**Point defects in crystals that contain oxygen: calculated maximum atomic spin moment and gap between filled and empty levels**

For each of 11 point defects in crystals that contain oxygen, the maximum atomic spin moment and gap between filled and empty levels were calculated using HSEsol as implemented in VASP, and the results are collected in the following table. The atomic positions and cell parameters used were those obtained from a previous r2SCAN relaxation.

```
crystal	crystal structure	defect	max. spin moment of an atom (μB)	gap between filled and empty levels (eV)
Sc2AlGaO6	R3	Sc vacancy (site 1 of 2), cell of 39 atoms	0.6	1.3
Ba2ZnMoO6	Fm-3m	Zn vacancy, cell of 39 atoms	0.2	0.0
WMoO6	P4mm	F interstitial, cell of 33 atoms	0.7	1.3
BaHf2PbO6	Pmm2	8.33% N	0.5	0.8
TaNb3Al4O16	Immm	Ge-doped, cell of 24 atoms	0.4	1.0
AlGaO3	R32	Ga vacancy, cell of 39 atoms	0.6	1.3
Mg3ZnO4	P3m1	Au-doped, cell of 32 atoms	0.3	0.0
Ti2SnPbO6	P4mm	8.33% F	0.8	0.6
Zr3GeO8	I-42m	Ta-doped, cell of 24 atoms	0.7	1.2
SiCO4	I4_1md	P-doped, cell of 24 atoms	0.3	0.4
Zn2Sn3O8	P6_3mc	P-doped, cell of 26 atoms	0.3	0.0
```

Taking the 3 entries that contain zinc separately, we obtain a mean gap between filled and empty levels of 0.0 eV, against 1.0 eV for the rest of the table. As a rule, though not in every case, the maximum atomic spin moment is larger for crystals whose gap between filled and empty levels is larger. The Sc vacancy in Sc2AlGaO6 and Ti2SnPbO6 with 8.33% F depart from this trend: the Sc vacancy in Sc2AlGaO6 has the larger gap between filled and empty levels (1.3 eV against 0.6 eV), yet its maximum atomic spin moment is smaller (0.6 μB against 0.8 μB).